Each of the 6 crystals of space group P2/m in the table was calculated with PBE in VASP, and the table gives the resulting effective electron mass, volume per atom, density and band gap.

```
crystal    electron mass (mₑ)  volume per atom (Å³)  density (g/cm³)  band gap (eV)
Mg7CdO8                  0.34                10.138             4.20           2.96
ZrHfTi2O8                1.03                10.237             6.67           1.49
Mg3ZnCdO5                0.26                10.567             5.20           2.01
NaLiIr2O4                1.21                10.945             9.07           1.30
NbVO5                    1.25                16.116             3.29           1.02
Sc4Se3O3                 0.51                19.245             4.01           0.33
```

In band gap, the table spans from Sc4Se3O3, at 0.33 eV, up to Mg7CdO8, at 2.96 eV. In most pairs of crystals, the one with the larger volume per atom has the smaller band gap.

The comparison of Mg3ZnCdO5 with ZrHfTi2O8 runs against the tendency: the volume per atom of Mg3ZnCdO5 is larger (10.567 Å³ against 10.237 Å³), whereas its band gap is larger (2.01 eV against 1.49 eV). With volumes per atom of 10.138 Å³ and 10.237 Å³, Mg7CdO8 and ZrHfTi2O8 are almost alike in this respect, but the band gap is 2.96 eV for Mg7CdO8 and 1.49 eV for ZrHfTi2O8.

Not every crystal in this set has necessarily been made, and some exist only on paper. Calculations of this kind cannot settle whether they can be.